**Results for crystals of two elements: minimum direct gap and refractive index**

The table below lists the minimum direct gap and refractive index of 19 crystals of two elements, calculated with PBEsol in Quantum ESPRESSO. The geometries used here come from an earlier relaxation with PBE. Note that the mean atomic mass column comes from the chemical formula, not from the calculations.

```
crystal,structure,mean atomic mass (u),minimum direct gap (eV),long-wavelength refractive index
GaP,zinc blende,50,1.51,3.313
GaN,wurtzite,42,1.67,2.462
TiO2,P4_2/mnm,27,1.81,2.820
TiO2,I4_1/amd,27,2.38,2.594
TiO2,Fd-3m,27,3.23,1.797
TiO2,P6_222,27,3.40,1.914
AlN,zinc blende,20,3.92,2.163
AlN,wurtzite,20,3.96,2.147
Si3N4,I-43d,20,4.10,2.182
PbF2,fluorite,82,4.46,1.828
HfO2,I4_1/amd,70,4.72,2.015
HfO2,P4_2/nmc,70,4.75,2.233
NaCl,rock salt,29,4.85,1.592
SiO2,P3_121,20,5.90,1.564
CaF2,fluorite,26,7.19,1.510
BeF2,fluorite,16,7.20,1.602
BeF2,P6_222,16,8.14,1.323
BeF2,P3_121,16,8.38,1.341
BeF2,rutile,16,8.55,1.517
```

As a rule, though not without exceptions, a higher refractive index goes together with a smaller minimum direct gap in this table. This does not hold for HfO2 (P4_2/nmc) and TiO2 (Fd-3m). Although the refractive index of HfO2 (P4_2/nmc) is higher (2.233 compared with 1.797), its minimum direct gap is larger (4.75 eV compared with 3.23 eV).